### Results for crystals of space group Pc: mean nearest-neighbour distance, lattice parameter b and minimum direct gap

The following table holds the mean nearest-neighbour distance, lattice parameter b and minimum direct gap of 10 crystals of space group Pc. Each value was obtained from a PBE calculation in CP2K 2026.2.

```
crystal    mean nearest-neighbour distance (Å)  b (Å)  minimum direct gap (eV)
CsRbCl8                                 2.4958   7.59                      2.4
AlGaIn2N4                               1.9980   6.79                      0.8
ZrHfSe4                                 2.6595   6.74                      1.0
ZrHfS4                                  2.5323   6.42                      1.3
Os2P2NCl                                2.1205   5.67                      0.4
Zn2SiSnN4                               1.8755   5.61                      1.4
Os2P2NF                                 2.0378   5.57                      0.6
WMoO6                                   1.7914   5.45                      1.7
Zn2SiGeN4                               1.8478   5.40                      2.6
ZrTiO4                                  1.9223   5.00                      2.8
```

On the whole, the crystals with the larger mean nearest-neighbour distance are also those with the larger lattice parameter b. One exception is ZrHfSe4. Its mean nearest-neighbour distance of 2.6595 Å exceeds the 2.4958 Å of CsRbCl8, but its lattice parameter b (6.74 Å) is smaller than that of CsRbCl8 (7.59 Å). The mean nearest-neighbour distance is largest for ZrHfSe4 (2.6595 Å). It is smallest for WMoO6 (1.7914 Å).